## Densities of states near the Fermi level of crystals of space group P6_3/mmc

Below are 19 crystals of space group P6_3/mmc with their densities of states near the Fermi level. The values come from r2SCAN+rVV10 calculations run in VASP. The structures come from an earlier relaxation with PBEsol. Unlike the other columns, the mean atomic mass needs no calculation. The formula fixes it.

```
crystal  mean atomic mass (u)  DOS within 0.2 eV of the Fermi level (states/eV per atom)
TiN                      30.9                                                      0.492
VN                       32.5                                                      0.348
Ti2CS                    35.0                                                      0.236
MoN                      55.0                                                      0.350
Mo2AlC                   57.7                                                      0.443
WB2                      68.5                                                      0.114
ReB2                     69.3                                                      0.197
MgNb2                    70.0                                                      0.643
Nb2Al                    70.9                                                      0.672
MgHfSi                   77.0                                                      0.592
Zr2InC                   77.3                                                      0.261
Cu3Sn                    77.3                                                      0.241
ScHfSi                   83.8                                                      0.949
TaSnS2                   90.9                                                      0.278
Hf2CS                   100.3                                                      0.151
NiPtGe                  108.8                                                      0.571
PdIrGe                  123.8                                                      0.506
Pt2Ge                   154.3                                                      0.478
NiHg3                   165.1                                                      0.529
```

Between the density of states near the Fermi level and the mean atomic mass, this table shows no clear connection. The density of states near the Fermi level ranges from 0.114 states/eV per atom for WB2 to 0.949 states/eV per atom for ScHfSi.